The table below lists the minimum direct gaps of 8 crystals of space group P4/mmm, as calculated with G0W0@PBE in ABINIT. Before the values were computed, the structures were relaxed with PBEsol. The mean atomic mass is included for reference. It is fixed by the formula and does not come from the calculations.

```
crystal    mean atomic mass (u)  minimum direct gap (eV)
CsPbIBr2                  125.4                    2.057
CsRbI2                    118.0                    5.376
BaSrO2                     64.2                    3.591
CsSnI2Br                  117.1                    0.641
HfTiO4                     48.4                    2.748
ScInN2                     46.9                    1.479
CsPbI2Br                  134.8                    1.983
CsPbBrCl2                  98.2                    2.710
```

When the mean atomic mass is compared with the minimum direct gap, no consistent pattern is found for these crystals. If the crystals that contain bromine are taken separately, 4 in number, their mean minimum direct gap is found to be 1.848 eV, compared with 3.299 eV for the remainder. At one end of the range lies CsRbI2, whose minimum direct gap of 5.376 eV is the largest in the table. At the other end lies CsSnI2Br, with 0.641 eV.